Table of lattice parameter a and density for crystals of space group R-3m that contain selenium

The table below lists lattice parameter a and density for 10 crystals of space group R-3m that contain selenium, calculated with PET-MAD-S 1.6+D3(BJ) in UPET 0.3.1. The mean atomic mass needs no calculation, since it follows from the formula of each crystal.

| crystal | mean atomic mass (u) | a (Å) | density (g/cm³) |
|---|---|---|---|
| Bi2Te2Se | 150.43 | 4.3014 | 7.7 |
| Bi4Te3Se3 | 145.56 | 4.2734 | 7.6 |
| Bi2TeSe2 | 140.70 | 4.2381 | 7.6 |
| Sb2Te2Se | 115.54 | 4.1971 | 6.2 |
| ZnBi2Se4 | 114.17 | 4.0183 | 7.4 |
| Sb2TeSe2 | 105.81 | 4.1226 | 6.1 |
| Sb2Se3 | 96.09 | 4.0407 | 5.9 |
| NaInSe2 | 73.94 | 3.9757 | 5.2 |
| La2SeCl2F2 | 66.53 | 4.2052 | 5.0 |
| BSe | 44.89 | 3.2661 | 4.8 |

The largest lattice parameter a in the table belongs to Bi2Te2Se (4.3014 Å), the smallest to BSe (3.2661 Å). Crystals with a larger lattice parameter a tend to have a higher mean atomic mass as well, though not in every case. The tendency does not hold for La2SeCl2F2 and ZnBi2Se4. Although La2SeCl2F2 has the larger lattice parameter a, 4.2052 Å compared with 4.0183 Å, its mean atomic mass of 66.53 u is lower than the 114.17 u of ZnBi2Se4.